Calculated net spin moment per atom, formation energy, degree of spin polarisation near the Fermi level and density for crystals of space group R-3m

For 8 crystals of space group R-3m, the table gives the net spin moment per atom, formation energy, degree of spin polarisation near the Fermi level and density as calculated with LDA using VASP.

| crystal | net moment per atom (μB) | formation energy (eV/atom) | degree of spin polarisation (%) | density (g/cm³) |
|---|---|---|---|---|
| LaNdH6 | 0.391 | -0.724 | 97 | 6.2 |
| MnCdTeSe | 0.806 | -0.107 | 2 | 7.4 |
| Fe3Rh | 1.987 | 0.125 | 4 | 9.6 |
| NbCrN2 | 0.407 | -1.046 | 10 | 7.8 |
| MnZnTeSe | 0.848 | -0.094 | 6 | 7.2 |
| MnHgTeSe | 0.583 | -0.128 | 34 | 8.8 |
| Mn2Co4GeSb | 1.293 | -0.095 | 25 | 9.5 |
| Sm2YZn4Cd | 1.497 | -0.283 | 76 | 7.8 |

Of the crystals listed, Fe3Rh has the largest net spin moment per atom, at 1.987 μB, and LaNdH6 the smallest, at 0.391 μB. Crystals with a higher formation energy tend to have a larger net spin moment per atom, though not in every case. MnCdTeSe has a higher formation energy than Sm2YZn4Cd (-0.107 eV/atom against -0.283 eV/atom). Its net spin moment per atom, at 0.806 μB, is nevertheless smaller than the 1.497 μB of Sm2YZn4Cd. The series MnZnTeSe 0.848 μB, MnCdTeSe 0.806 μB, MnHgTeSe 0.583 μB changes a single element down its group, and the net spin moment per atom decreases throughout.